The table lists substitution energy, distance to the site's neighbours and change in volume per atom for 11 point defects in crystals that contain selenium. All values were calculated with PBE+D3(BJ) in the unnamed plane-wave code.

| crystal | crystal structure | defect | substitution energy (eV) | mean distance to neighbours (Å) | change in volume (%) |
|---|---|---|---|---|---|
| Ga4Te3Se | P3m1 | Bi-doped, cell of 32 atoms | 1.493 | 2.70 | 1.14 |
| In4TeSeS2 | P3m1 | As-doped, cell of 32 atoms | 1.493 | 2.61 | -0.74 |
| BiSb3Te5Se | R3m | I-doped, cell of 40 atoms | 0.519 | 3.21 | 1.51 |
| Ga2In2Se3S | P3m1 | Ge-doped, cell of 32 atoms | 1.358 | 2.60 | 0.56 |
| Hf2TiSe6 | P-3m1 | V-doped, cell of 36 atoms | 1.679 | 2.55 | -0.60 |
| TiPtSe4 | P-3m1 | Rh-doped, cell of 36 atoms | -0.176 | 2.47 | -0.63 |
| ZrHf2Se6 | C2/m | Bi-doped, cell of 54 atoms | 2.678 | 3.03 | 0.37 |
| HfSn2SeS5 | P3m1 | P-doped, cell of 36 atoms | 1.724 | 2.62 | -0.53 |
| Ga3InSeS3 | P3m1 | P-doped, cell of 32 atoms | 1.563 | 2.31 | -1.61 |
| Hf3WSe8 | Pmm2 | S-doped, cell of 24 atoms | -0.554 | 2.53 | -0.68 |
| WTeSe | Cm | Nb-doped, cell of 24 atoms | -0.842 | 2.71 | 0.62 |

There is a tendency here. A larger change in volume per atom mostly means a larger distance to the site's neighbours. Bi-doped Ga4Te3Se and Bi-doped ZrHf2Se6 are one exception. The change in volume per atom of Bi-doped Ga4Te3Se is larger (1.14 % against 0.37 %). But its distance to the site's neighbours is smaller (2.70 Å against 3.03 Å).

All defects here are neutral. The energies refer to exchanging atoms with the pure elements.